This brief covers 10 crystals with the hcp structure. For each, it gives mean nearest-neighbour distance and lattice parameter c. The values come from r2SCAN calculations run in GPAW 26.7.0.

```
crystal  mean nearest-neighbour distance (Å)   c (Å)
Cu                                      2.54  4.1458
Ru                                      2.65  4.2668
Os                                      2.67  4.3059
Mo                                      2.74  4.9197
Pd                                      2.75  4.6319
Ti                                      2.87  4.6361
Ta                                      2.89  5.1269
Ge                                      2.92  5.0321
Li                                      3.10  5.0618
Mg                                      3.16  5.1539
```

No crystal here exceeds Mg in mean nearest-neighbour distance, at 3.16 Å. None falls below Cu, at 2.54 Å. The lattice parameter c and the mean nearest-neighbour distance tend to rise together. Crystals with a larger lattice parameter c mostly have a larger mean nearest-neighbour distance. Compare Mo with Pd. The lattice parameter c of Mo is larger, at 4.9197 Å against 4.6319 Å. The mean nearest-neighbour distance of Mo is smaller, at 2.74 Å against 2.75 Å. This breaks the trend.